### Density, mean nearest-neighbour distance and band gap for a set of crystals of space group P4/mmm

Calculations with HSE06 in VASP 6.6.1 were carried out for 9 crystals of space group P4/mmm. The table gives the resulting density, mean nearest-neighbour distance and band gap. Unlike the other columns, the mean atomic mass is not obtained from the calculations but from the composition.

| crystal | density (g/cm³) | mean atomic mass (u) | mean nearest-neighbour distance (Å) | band gap (eV) |
|---|---|---|---|---|
| BaCaSn2O6 | 6.292 | 51 | 2.199 | 3.068 |
| CsMg4As2P | 3.240 | 51 | 2.782 | 1.974 |
| RbMg4As2P | 2.965 | 45 | 2.768 | 1.911 |
| KMg4As2P | 2.656 | 40 | 2.757 | 1.808 |
| NaMg4As2P | 2.655 | 38 | 2.738 | 1.380 |
| SrCa2AsN | 3.688 | 51 | 2.615 | 1.047 |
| Mg4SiGe | 2.568 | 33 | 2.747 | 0.434 |
| Zr2CN | 6.989 | 52 | 2.313 | 0.000 |
| GaInAs2 | 6.589 | 84 | 2.760 | 0.000 |

Crystals with a higher mean atomic mass tend to have a higher density as well. The tendency does not hold for GaInAs2 and Zr2CN. Although the mean atomic mass of GaInAs2 is higher (84 u, compared with 52 u), its density of 6.589 g/cm³ is lower than the 6.989 g/cm³ of Zr2CN. GaInAs2 has heavier atoms than Zr2CN, yet it is less dense. The reason is the volume per atom, 21.067 Å³ for GaInAs2 and 12.383 Å³ for Zr2CN, which outweighs the difference in mass. With values of 51 u and 52 u, CsMg4As2P and Zr2CN hardly differ in mean atomic mass. Their density, however, is 3.240 g/cm³ and 6.989 g/cm³ respectively. In the series NaMg4As2P 2.655 g/cm³, KMg4As2P 2.656 g/cm³, RbMg4As2P 2.965 g/cm³, CsMg4As2P 3.240 g/cm³, only one element changes, moving down its group, and the density rises at each step.